I ran SevenNet-l3i5+D3(BJ) calculations in SevenNet 0.13.0 for 10 point defects in crystals that contain aluminium, and the table gives the resulting maximum shift of a host atom and defect formation energy.

```
crystal,crystal structure,defect,max. shift of a host atom (Å),defect formation energy (eV)
AlCl3,C2/m,"Cl vacancy (site 2 of 2), +2.4% biaxial strain in the (001) plane, cell of 31 atoms",0.429,2.6
Al2S3,R-3c,"Al interstitial, cell of 31 atoms",0.326,1.6
AlCuSe2,I-42d,"Al-on-Cu antisite, cell of 32 atoms",0.154,0.5
AlInSbAs,R3m,"Al-on-Sb antisite, cell of 28 atoms",0.112,1.8
AlInO3,R3c,"Al-on-In antisite, cell of 40 atoms",0.232,-3.0
AlN,wurtzite,"Li interstitial, cell of 37 atoms",0.141,1.8
AlGaS3,C2/m,"Ga-on-Al antisite, cell of 30 atoms",0.206,1.3
LaYAl2O6,R32,"Y vacancy, cell of 39 atoms",0.224,11.9
GaAlN2,Cm,"Ga-on-Al antisite (site 2 of 3), cell of 36 atoms",0.062,1.9
ScAlIn2O6,Cm,"Al-on-In antisite (6-fold site), cell of 30 atoms",0.357,-3.1
```

The defect formation energy ranges from -3.1 eV for the Al-on-In antisite in ScAlIn2O6 to 11.9 eV for the Y vacancy in LaYAl2O6. The defect formation energy does not follow the maximum shift of a host atom in any recognisable pattern here. The 3 crystals that contain indium have a mean defect formation energy of -1.4 eV, against 3.1 eV for the others. Only neutral defects are considered here, and the energies assume exchange of atoms with the pure elements.